We calculate the defect formation energy, outward shift of the neighbours and maximum shift of a host atom of 11 oxygen vacancies with SevenNet-0, using SevenNet, and collect the results in the table below.

```
crystal,crystal structure,defect,defect formation energy (eV),mean outward shift of neighbours (Å),max. shift of a host atom (Å)
CsAlO2,Fd-3m,"O vacancy, cell of 31 atoms",6.783,-0.286,0.286
SiGe3O8,C2,"O vacancy (site 1 of 4), cell of 23 atoms",3.435,-0.281,0.438
MgZn2Cd3O6,P3m1,"O vacancy (site 3 of 6), cell of 35 atoms",2.610,-0.092,0.323
ZrHf2TiO8,I-42m,"O vacancy (4-fold site), cell of 23 atoms",5.828,-0.030,0.155
Si3GeO8,Cmmm,"O vacancy (site 3 of 3), cell of 23 atoms",6.855,0.004,0.194
Zr3GeO8,I-42m,"O vacancy (3-fold site), cell of 23 atoms",6.023,0.063,0.219
LaAlO3,I4/mcm,"O vacancy (site 2 of 2), cell of 39 atoms",7.111,0.070,0.084
SnSiO4,Cmmm,"O vacancy (3-fold site), −1% biaxial strain in the (001) plane, cell of 23 atoms",4.498,0.079,0.252
ZnIn4CdO8,F-43m,"O vacancy (next to 3 In and 1 Zn), cell of 27 atoms",3.831,0.115,0.543
TiRuO4,P-42_1m,"O vacancy (next to 1 Ru and 2 Ti), cell of 23 atoms",2.631,0.268,0.356
TaNbO5,Amm2,"O vacancy (site 5 of 5), cell of 27 atoms",4.739,0.311,0.312
```

In most cases, the crystal with the higher defect formation energy has the smaller maximum shift of a host atom. The tendency does not hold for the O vacancy in ZnIn4CdO8 and the O vacancy in MgZn2Cd3O6. With a defect formation energy of 3.831 eV, the O vacancy in ZnIn4CdO8 exceeds the O vacancy in MgZn2Cd3O6 (2.610 eV) in this respect, but its maximum shift of a host atom of 0.543 Å is larger than that of the O vacancy in MgZn2Cd3O6, which is 0.323 Å. The comparison of the O vacancy in CsAlO2 with the O vacancy in ZrHf2TiO8 yields another exception. Here the O vacancy in CsAlO2 shows the higher defect formation energy, 6.783 eV against 5.828 eV, and nonetheless its maximum shift of a host atom is larger, 0.286 Å against 0.155 Å. The maximum shift of a host atom ranges from 0.084 Å for the O vacancy in LaAlO3 to 0.543 Å for the O vacancy in ZnIn4CdO8.

The energies given here are for neutral defects, with the pure elements as the source and sink of atoms.